Here are 9 crystals of space group P6/mmm. The columns show maximum instantaneous d-shell moment and quasiparticle mass enhancement. These are calculated values. The method is PBEsol+DMFT, and the program is w2dynamics 1.1.5 on the bands of Quantum ESPRESSO 7.5. Before these calculations, the structures were relaxed. The method for that step was PBEsol. DMFT describes the paramagnet at 600 K.

<table>
<tr><th>crystal</th><th>max. instantaneous moment of a d shell (μB)</th><th>mass enhancement</th></tr>
<tr><td>CoSn</td><td>1.376</td><td>1.4</td></tr>
<tr><td>CoPb</td><td>1.419</td><td>1.5</td></tr>
<tr><td>RuSn</td><td>1.500</td><td>1.4</td></tr>
<tr><td>FeSi</td><td>1.796</td><td>2.1</td></tr>
<tr><td>Fe3Ge2Pb</td><td>1.919</td><td>2.6</td></tr>
<tr><td>FeGe</td><td>1.920</td><td>2.6</td></tr>
<tr><td>FeSn</td><td>2.078</td><td>3.3</td></tr>
<tr><td>FePb</td><td>2.317</td><td>4.7</td></tr>
<tr><td>Mn3ZnGe2</td><td>2.522</td><td>4.3</td></tr>
</table>

There is a trend here. Where the quasiparticle mass enhancement is larger, the maximum instantaneous d-shell moment is mostly larger as well. An exception is CoPb compared with RuSn. Its quasiparticle mass enhancement is larger: 1.5 versus 1.4. Its maximum instantaneous d-shell moment is smaller: 1.419 μB versus 1.500 μB.